## A survey of distance to the site's neighbours and change in volume per atom in point defects in crystals that contain lead

Here we compare 10 point defects in crystals that contain lead in terms of their distance to the site's neighbours and change in volume per atom. The values were computed with PBEsol, using SIESTA.

| crystal | crystal structure | defect | mean distance to neighbours (Å) | change in volume (%) |
|---|---|---|---|---|
| PbSe2 | I4/mcm | In-doped, cell of 24 atoms | 3.124 | -0.9 |
| PbS | rock salt | Sn-doped, cell of 32 atoms | 3.066 | 1.0 |
| Pb2TeS | R-3m | 25% As | 3.057 | -3.3 |
| Pb4SeS3 | P4/mmm | P-doped, cell of 32 atoms | 2.932 | -0.7 |
| MgPbSeS | Cm | 11.1% Cl, −1.6% biaxial strain in the (11-20) plane | 2.932 | 0.1 |
| CdPbS2 | Pmn2_1 | 12.5% Bi | 2.882 | -0.6 |
| Sn2PbS3 | P-3m1 | Sb-doped, cell of 24 atoms | 2.842 | 0.1 |
| PbSe | rock salt | Mo-doped, cell of 32 atoms | 2.693 | -1.7 |
| K2Ge2Pb2O7 | P-3 | Ba-doped, cell of 39 atoms | 2.690 | -1.8 |
| PbF2 | R-3m | 25% Bi, −3% biaxial strain in the (111) plane | 2.551 | 1.6 |

The change in volume per atom spans a range from -3.3 % for Pb2TeS with 25% As to 1.6 % for PbF2 with 25% Bi. In this table, the distance to the site's neighbours and the change in volume per atom show no clear relation to each other.